The band gap and formation energy of 10 crystals of space group Cm follow. They were calculated with SIESTA, using optB88-vdW. The mean atomic mass is not a calculated result. It follows from the formula.

```
crystal,mean atomic mass (u),band gap (eV),formation energy (eV/atom)
Hf3GeO8,61,2.569,-3.171
Al6AsP5,33,1.612,-0.729
B6AsP5,25,1.356,-0.388
Ga6AsP5,54,1.125,-0.402
Cd6Se5S,92,0.536,-0.652
Zr2HfMoC2N2,64,0.000,-0.991
TaNb2W3C5,89,0.000,-0.332
CoNiCu2,61,0.000,0.095
Si3Ge4Sn2C,62,0.000,0.254
AlGa3In2As6,76,0.000,-0.341
```

The formation energy and the band gap tend to move in opposite directions. A higher formation energy usually comes with a smaller band gap. Compare B6AsP5 and Zr2HfMoC2N2. The formation energy of B6AsP5 is higher: -0.388 eV/atom against -0.991 eV/atom. But its band gap is larger: 1.356 eV against 0.000 eV. Series: B6AsP5 1.356 eV, Al6AsP5 1.612 eV, Ga6AsP5 1.125 eV. One element is replaced by the next one down its group. The band gap shows no steady trend. Crystals that contain carbon: 3 entries, mean band gap 0.000 eV. All others: mean band gap 1.028 eV.